The volume per atom and density of crystals of two elements

For 12 crystals of two elements we compute the volume per atom and density with PBEsol+D3, using Quantum ESPRESSO, and collect the results in the table below. Unlike the other columns, the mean atomic mass requires no calculation, since the formula determines it.

<table>
<tr><th>crystal</th><th>structure</th><th>volume per atom (Å³)</th><th>mean atomic mass (u)</th><th>density (g/cm³)</th></tr>
<tr><td>MgS</td><td>zinc blende</td><td>22.06</td><td>28</td><td>2.12</td></tr>
<tr><td>LiF</td><td>rock salt</td><td>7.80</td><td>13</td><td>2.76</td></tr>
<tr><td>MgSe</td><td>zinc blende</td><td>25.44</td><td>52</td><td>3.37</td></tr>
<tr><td>BN</td><td>zinc blende</td><td>5.85</td><td>12</td><td>3.52</td></tr>
<tr><td>MoS2</td><td>R3m</td><td>16.87</td><td>53</td><td>5.25</td></tr>
<tr><td>SnO</td><td>P4/nmm</td><td>16.69</td><td>67</td><td>6.70</td></tr>
<tr><td>TlBr</td><td>CsCl type</td><td>29.84</td><td>142</td><td>7.91</td></tr>
<tr><td>MoGe2</td><td>I4/mmm</td><td>14.55</td><td>80</td><td>9.18</td></tr>
<tr><td>PbO</td><td>P4/nmm</td><td>19.15</td><td>112</td><td>9.68</td></tr>
<tr><td>TaRu</td><td>P4/mmm</td><td>15.24</td><td>141</td><td>15.36</td></tr>
<tr><td>CuPt</td><td>R-3m</td><td>13.00</td><td>129</td><td>16.52</td></tr>
<tr><td>MnPt3</td><td>Cu3Au type</td><td>14.19</td><td>160</td><td>18.73</td></tr>
</table>

Knowing the volume per atom of a crystal in this table tells little about its mean atomic mass. Among these crystals, TlBr has the largest volume per atom, 29.84 Å³, and BN the smallest, 5.85 Å³.